Calculated values of density of states near the Fermi level, Fermi velocity and mean nearest-neighbour distance are given below for 13 crystals that contain aluminium. All were obtained with r2SCAN using GPAW.

```
crystal     structure  DOS within 0.2 eV of the Fermi level (states/eV per atom)  mean Fermi velocity (×10⁵ m/s)  mean nearest-neighbour distance (Å)
Al2W     antifluorite                                                       1.01                            4.19                                 2.63
Al2TeS         P4/mmm                                                       0.33                            8.85                                 2.78
YAl         CsCl type                                                       0.33                            6.03                                 3.12
HfAl           P4/mmm                                                       0.65                            5.64                                 2.97
AlCu3           Fm-3m                                                       0.25                           12.32                                 2.51
AlCu2Ag       Heusler                                                       0.25                           13.05                                 2.61
Al2CoCu       Heusler                                                       0.51                            5.53                                 2.51
Al3Ni            Pmmm                                                       0.38                            7.81                                 2.61
LiMgAl   half-Heusler                                                       0.47                            9.58                                 2.72
Al2Co          I4/mmm                                                       0.47                            3.26                                 2.49
Hf2AlC           Imm2                                                       0.57                            3.03                                 2.27
Al2CoRh        P4/mmm                                                       0.26                            4.96                                 2.50
Li2TiAl       Heusler                                                       0.55                            3.57                                 2.68
```

Where the Fermi velocity is higher, the density of states near the Fermi level is, as a rule, lower. This tendency is not followed by HfAl and Al2Co. Although HfAl has the higher Fermi velocity (5.64 ×10⁵ m/s against 3.26 ×10⁵ m/s), its density of states near the Fermi level is higher (0.65 states/eV per atom against 0.47 states/eV per atom).